## Results for crystals that contain cadmium: band gap, density of states near the Fermi level and volume per atom

The values in this table were calculated, not taken from elsewhere: band gap, density of states near the Fermi level and volume per atom for 7 crystals that contain cadmium, from LDA runs in Quantum ESPRESSO. With LDA, calculated band gaps tend to come out smaller than the measured values.

| crystal | structure | band gap (eV) | DOS within 0.2 eV of the Fermi level (states/eV per atom) | volume per atom (Å³) |
|---|---|---|---|---|
| LaCd | CsCl type | 0.000 | 1.25 | 27.8 |
| YCd | CsCl type | 0.000 | 1.21 | 24.1 |
| Hf2Cd | I4/mmm | 0.000 | 0.69 | 20.2 |
| Cd4HgRh2Si | R3m | 0.000 | 0.37 | 18.4 |
| Li2CdPb | Heusler | 0.000 | 0.31 | 18.0 |
| Cd2HgH6 | Immm | 0.000 | 0.16 | 11.1 |
| SrCdO2 | P4/mmm | 0.000 | 0.11 | 14.9 |

The volume per atom ranged from 11.1 Å³ for Cd2HgH6 up to 27.8 Å³ for LaCd. There was a general tendency for a higher density of states near the Fermi level to go with a larger volume per atom. This did not hold for Cd2HgH6 compared with SrCdO2. With a higher density of states near the Fermi level of 0.16 states/eV per atom against 0.11 states/eV per atom, Cd2HgH6 still had a smaller volume per atom, 11.1 Å³ against 14.9 Å³.